For 12 point defects in crystals that contain fluorine, we report the defect formation energy, maximum atomic spin moment and gap between filled and empty levels as obtained from calculations with PBEsol, run in GPAW.

```
crystal	crystal structure	defect	defect formation energy (eV)	max. spin moment of an atom (μB)	gap between filled and empty levels (eV)
SrCaF4	R-3m	Ca vacancy, cell of 23 atoms	13.9	0.15	0.0
ZrPbS2F2	–	Zr-on-Pb antisite, sheet, cell of 24 atoms	-0.4	0.64	0.0
Y3SiF5	P-62m	Y vacancy, cell of 26 atoms	2.0	0.08	0.0
RhF3	R-3c	Rh vacancy, cell of 31 atoms	3.2	0.58	0.0
MgF2	P4_2/mnm	Mg vacancy, −2.4% biaxial strain in the (001) plane, cell of 23 atoms	12.9	0.33	0.0
AlF3	ReO3 type	F vacancy, cell of 31 atoms	6.8	0.10	1.2
RbKMg2F6	P4/mmm	K-on-Mg antisite, cell of 30 atoms	7.6	0.11	0.0
BaClF	P4/nmm	Ba vacancy, cell of 23 atoms	11.4	0.14	0.0
LuYF6	Fm-3m	Y interstitial, cell of 33 atoms	3.0	0.21	0.7
CdPtF6	R-3	F vacancy, cell of 31 atoms	3.5	0.62	0.9
Mg3CdF8	Cmmm	Mg vacancy (site 1 of 2), cell of 23 atoms	12.1	0.21	0.0
CaF2	fluorite	F vacancy, cell of 47 atoms	6.6	0.03	0.9
```

There is no evident connection between the gap between filled and empty levels and the maximum atomic spin moment of the crystals listed here. Among the crystals listed, the largest maximum atomic spin moment belongs to the Zr-on-Pb antisite in ZrPbS2F2 (0.64 μB) and the smallest maximum atomic spin moment to the F vacancy in CaF2 (0.03 μB). All defects are neutral, and their energies refer to atoms exchanged with the pure elements.